The formation energy, volume per atom and maximum zone-centre phonon frequency without LO shift of crystals of two elements

For 9 crystals of two elements, the table gives the formation energy, volume per atom and maximum zone-centre phonon frequency without LO shift as PET-OMat-S calculations in UPET 0.3.1 yield them.

| crystal | structure | formation energy (eV/atom) | volume per atom (Å³) | max. phonon at Γ, no LO shift (cm⁻¹) |
|---|---|---|---|---|
| SrSe | rock salt | -2.0635 | 31.3 | 126.58 |
| CdAu3 | Cu3Au type | -0.1399 | 18.5 | 132.77 |
| Sr3As2 | Fdd2 | -1.0278 | 37.5 | 163.94 |
| GaRu3 | I4/mmm | 0.0227 | 14.0 | 232.16 |
| LaGa2 | P6/mmm | -0.6960 | 24.1 | 233.36 |
| MgCu | CsCl type | -0.0935 | 15.5 | 235.27 |
| Cr2Si | P-3m1 | -0.1646 | 12.0 | 366.08 |
| Nb5C6 | P6_3/mcm | -0.0956 | 12.2 | 678.46 |
| VB | Cmcm | -0.8399 | 9.1 | 777.31 |

Sr3As2 has the largest volume per atom in the table, 37.5 Å³, and VB the smallest, 9.1 Å³. A larger volume per atom usually goes with a lower maximum zone-centre phonon frequency without LO shift, although the trend is not strict. Sr3As2 and SrSe run against this trend: Sr3As2 has the larger volume per atom (37.5 Å³ against 31.3 Å³), yet its maximum zone-centre phonon frequency without LO shift is higher, 163.94 cm⁻¹ against 126.58 cm⁻¹. Cr2Si and Nb5C6 have nearly the same volume per atom, 12.0 Å³ and 12.2 Å³, but their maximum zone-centre phonon frequency without LO shift differs clearly: 366.08 cm⁻¹ against 678.46 cm⁻¹.